# Crystals of space group Fdd2: mean nearest-neighbour distance, minimum optical phonon frequency, density and Debye temperature

Below are 7 crystals of space group Fdd2 with their mean nearest-neighbour distance, minimum optical phonon frequency, density and Debye temperature. All values come from PET-OMat-S calculations run in UPET.

| crystal | mean nearest-neighbour distance (Å) | min. optical phonon at Γ (cm⁻¹) | density (g/cm³) | elastic Debye temperature (K) |
|---|---|---|---|---|
| Sr3As2 | 3.0975 | 61.49 | 3.7 | 181.6 |
| Eu2AlPd2 | 2.7913 | 59.60 | 7.8 | 203.3 |
| Ca2AlPd2 | 2.7404 | 65.71 | 4.8 | 262.9 |
| WSiGe | 2.6298 | 119.62 | 10.8 | 361.6 |
| MoSiGe | 2.5772 | 120.95 | 7.5 | 462.7 |
| Nb3AsP2 | 2.5636 | 127.13 | 6.9 | 489.6 |
| TiAlAs | 2.6446 | 114.19 | 5.2 | 490.4 |

Across the table the Debye temperature ranges from 181.6 K for Sr3As2 to 490.4 K for TiAlAs. Sorting by mean nearest-neighbour distance roughly reverses the order by Debye temperature: a larger mean nearest-neighbour distance mostly goes with a lower Debye temperature. TiAlAs and MoSiGe break the pattern. TiAlAs has the larger mean nearest-neighbour distance, 2.6446 Å to 2.5772 Å, but its Debye temperature is higher, 490.4 K to 462.7 K. WSiGe and TiAlAs are almost equal in mean nearest-neighbour distance, 2.6298 Å and 2.6446 Å, while the Debye temperature is 361.6 K for WSiGe and 490.4 K for TiAlAs.